The table lists formation energy, minimum optical phonon frequency, elastic constant C44 and electronic permittivity for 11 crystals of space group R3, calculated with PBEsol in VASP 6.6.1.

| crystal | formation energy (eV/atom) | min. optical phonon at Γ (cm⁻¹) | C44 (GPa) | electronic relative permittivity |
|---|---|---|---|---|
| Mg2SiGeO6 | -2.563 | 241.61 | 93 | 3.398 |
| Y3AlO6 | -3.453 | 160.05 | 75 | 4.206 |
| NaHgAs3O6 | -1.133 | 53.93 | 3 | 4.284 |
| KHgAs3O6 | -1.173 | 51.47 | 8 | 4.372 |
| AlIn3O6 | -1.994 | 133.11 | 72 | 4.590 |
| Li2TaSbO6 | -2.284 | 168.66 | 124 | 4.634 |
| Li2TiWO6 | -2.549 | 174.85 | 25 | 4.701 |
| ScIn3O6 | -2.138 | 132.04 | 66 | 4.832 |
| ScAl5N6 | -1.525 | 181.90 | 106 | 5.036 |
| ScAl2InS6 | -1.145 | 94.85 | 39 | 8.383 |
| ScAl2InSe6 | -0.914 | 72.46 | 30 | 10.950 |

Crystals with a higher minimum optical phonon frequency tend to have a higher elastic constant C44 as well. Compared with AlIn3O6, Li2TiWO6 has a higher minimum optical phonon frequency (174.85 cm⁻¹ against 133.11 cm⁻¹) but a lower elastic constant C44 (25 GPa against 72 GPa), contrary to the tendency. Li2TaSbO6 has the highest elastic constant C44, at 124 GPa. NaHgAs3O6 has the lowest, at 3 GPa.

Limitation: calculations like these say nothing about whether every crystal listed can be made. Several exist only on paper.